### Computed volume per atom and density for crystals that contain phosphorus

Using VASP 6.6.1 with BLYP+D4, we computed the volume per atom and density of 7 crystals that contain phosphorus, and the table reports the results. The mean atomic mass is given for reference and follows from the formula, not from the calculations.

\begin{tabular}{lrrrr}
\hline
crystal & structure & volume per atom (Å³) & mean atomic mass (u) & density (g/cm³) \\
\hline
BPO4 & I-4 & 10.5 & 17.6 & 2.8 \\
BP & zinc blende & 11.4 & 20.9 & 3.0 \\
GaP & zinc blende & 20.2 & 50.3 & 4.1 \\
GaP & wurtzite & 20.2 & 50.3 & 4.1 \\
NbP & I4\_1md & 16.1 & 61.9 & 6.4 \\
InP & zinc blende & 26.1 & 72.9 & 4.6 \\
InP & rock salt & 21.1 & 72.9 & 5.7 \\
\hline
\end{tabular}

Of all entries, InP (zinc blende) shows the largest volume per atom and BPO4 the smallest, at 26.1 Å³ and 10.5 Å³ respectively. Crystals with a larger volume per atom tend to have a higher mean atomic mass as well, although the trend is not strict. GaP (zinc blende) runs against this trend. Its volume per atom is larger than that of NbP (20.2 Å³ against 16.1 Å³), yet its mean atomic mass is lower (50.3 u against 61.9 u).